This table contains calculated density of states near the Fermi level and work function for 19 films with (11-20) faces. Method: PBE. Program: CP2K 2026.2. The crystal structures were relaxed beforehand with PBEsol.

```
crystal         crystal structure                    film  DOS within 0.2 eV of the Fermi level (states/eV per atom)  work function (eV)
ZrHfCN(11-20)                P3m1                   9.6 Å                                                      0.432                 3.4
TiMoN2(11-20)               P-6m2                   7.1 Å                                                      0.649                 4.0
PtTe2(11-20)            CdI2 type                  10.1 Å                                                      0.466                 4.4
IrRu(11-20)               WC type                   8.1 Å                                                      1.511                 4.8
Lu2BiP(11-20)                R-3m                   6.0 Å                                                      0.543                 4.0
Al3NiCu(11-20)               P3m1                   8.1 Å                                                      0.324                 4.6
AlNiCu(11-20)                P3m1                   4.0 Å                                                      0.992                 4.5
LiOsO3(11-20)                R-3c                   5.1 Å                                                      0.633                 5.1
HfNbCN(11-20)               P-6m2                   5.6 Å                                                      0.347                 2.8
Si2GeC(11-20)                P3m1                   3.4 Å                                                      0.104                 4.6
NiRu2(11-20)                P-3m1                   3.9 Å                                                      1.368                 4.3
Re(11-20)                     hcp                   4.1 Å                                                      1.177                 4.5
HfMoN2(11-20)               P-6m2                   5.4 Å                                                      0.238                 3.4
NbSiC2(11-20)                 R3m                   9.6 Å                                                      0.309                 3.9
HfNb2B6(11-20)                  –  9 Å, Hf at the surface                                                      0.138                 4.6
WSiC2(11-20)               P6_3mc                   6.2 Å                                                      0.385                 4.8
Zr3Hf(11-20)                P-6m2                   6.4 Å                                                      1.406                 3.3
MoN(11-20)               P6_3/mmc                   4.2 Å                                                      0.457                 3.9
SrSi2(11-20)                 R-3m                   9.7 Å                                                      0.495                 3.3
```

A relation between work function and density of states near the Fermi level cannot be made out from these values.